Calculated mean nearest-neighbour distance and net spin moment per atom for crystals of space group C2/m that contain oxygen

This covers 8 crystals of space group C2/m that contain oxygen. For each one the table gives mean nearest-neighbour distance and net spin moment per atom, calculated with PBEsol in Quantum ESPRESSO.

```json
[
  {"crystal": "NaCrO2", "mean nearest-neighbour distance (Å)": 2.085, "net moment per atom (μB)": 0.0},
  {"crystal": "VO2", "mean nearest-neighbour distance (Å)": 1.804, "net moment per atom (μB)": 0.3},
  {"crystal": "Cr2CuAgO4", "mean nearest-neighbour distance (Å)": 1.940, "net moment per atom (μB)": 0.8},
  {"crystal": "KCrO2", "mean nearest-neighbour distance (Å)": 2.164, "net moment per atom (μB)": 0.0},
  {"crystal": "Ta2CoO6", "mean nearest-neighbour distance (Å)": 1.880, "net moment per atom (μB)": 0.3},
  {"crystal": "Ti2NbMoO8", "mean nearest-neighbour distance (Å)": 1.970, "net moment per atom (μB)": 0.2},
  {"crystal": "Ca4RhIrO8", "mean nearest-neighbour distance (Å)": 2.059, "net moment per atom (μB)": 0.1},
  {"crystal": "V2CoO6", "mean nearest-neighbour distance (Å)": 1.726, "net moment per atom (μB)": 0.3}
]
```

For mean nearest-neighbour distance, KCrO2 is at the top with 2.164 Å. V2CoO6 is at the bottom with 1.726 Å. If you sort by mean nearest-neighbour distance, the net spin moment per atom mostly drops as you go. A larger mean nearest-neighbour distance tends to mean a smaller net spin moment per atom. VO2 and Cr2CuAgO4 are a counterexample. With 1.940 Å against 1.804 Å, Cr2CuAgO4 has the larger mean nearest-neighbour distance. But its net spin moment per atom is larger: 0.8 μB, against 0.3 μB for VO2.